### Table of band gaps for crystals of space group R-3m

Calculations with HSE06@PBE in GPAW 26.7.0 supplied the band gaps shown below for 11 crystals of space group R-3m. All structures used here had first been relaxed with PBE. The column of mean atomic mass is fixed by the formula of each crystal and is not a computed result.

\begin{tabular}{lrr}
\hline
crystal & mean atomic mass (u) & band gap (eV) \\
\hline
Ag2ICl & 95 & 1.73 \\
Hf5SnN8 & 80 & 2.59 \\
Cs4NbBiCl12 & 70 & 1.88 \\
CsNaF2 & 48 & 7.52 \\
Y4Zr3HfO14 & 47 & 4.67 \\
YGaN2 & 47 & 2.72 \\
Si4BiSb3O14 & 41 & 2.94 \\
Li2BrCl & 32 & 6.12 \\
MgZnO2 & 30 & 4.19 \\
BP & 21 & 1.45 \\
SiC & 20 & 1.25 \\
\hline
\end{tabular}

At one end of the range stands CsNaF2, with a band gap of 7.52 eV. At the other stands SiC, with 1.25 eV. No consistent connection between the mean atomic mass and the band gap can be seen among these crystals.